Using UPET 0.3.1 with PET-OMat-S, formation energy and bulk modulus were calculated for 13 crystals of space group Cmmm that contain sulfur. The table gives the results. The column for mean atomic mass is taken from the formula of each crystal.

| crystal | mean atomic mass (u) | formation energy (eV/atom) | bulk modulus (GPa) |
|---|---|---|---|
| Rb2Pt3Se2S2 | 108.7 | -0.691 | 20.4 |
| Pb4TeSeS2 | 137.4 | -0.479 | 46.9 |
| SnPb3S4 | 108.6 | -0.518 | 52.9 |
| CaSnS2 | 55.7 | -1.281 | 54.6 |
| Mg3PbSe2S2 | 62.8 | -1.041 | 59.7 |
| Ge4SeS3 | 58.2 | -0.199 | 60.1 |
| Cd3SnS4 | 73.0 | -0.479 | 63.4 |
| Ge3SnS4 | 58.1 | -0.246 | 66.4 |
| MoSnS4 | 57.1 | -0.268 | 75.6 |
| VSnS4 | 49.6 | -0.419 | 77.4 |
| TiNbS4 | 44.8 | -1.013 | 86.2 |
| TiRuS4 | 46.2 | -0.657 | 94.1 |
| RuSiS4 | 42.9 | -0.243 | 103.8 |

The bulk modulus mostly runs against the mean atomic mass here, with some exceptions. Compare Cd3SnS4 with CaSnS2. The mean atomic mass of Cd3SnS4 is 73.0 u, that of CaSnS2 55.7 u, and yet the bulk modulus of Cd3SnS4 (63.4 GPa) is higher than that of CaSnS2 (54.6 GPa). Splitting the table, the 4 crystals that contain selenium give a mean bulk modulus of 46.8 GPa, and the remaining ones 74.9 GPa.

These calculations say nothing about whether every crystal here can be made. Several may exist only on paper.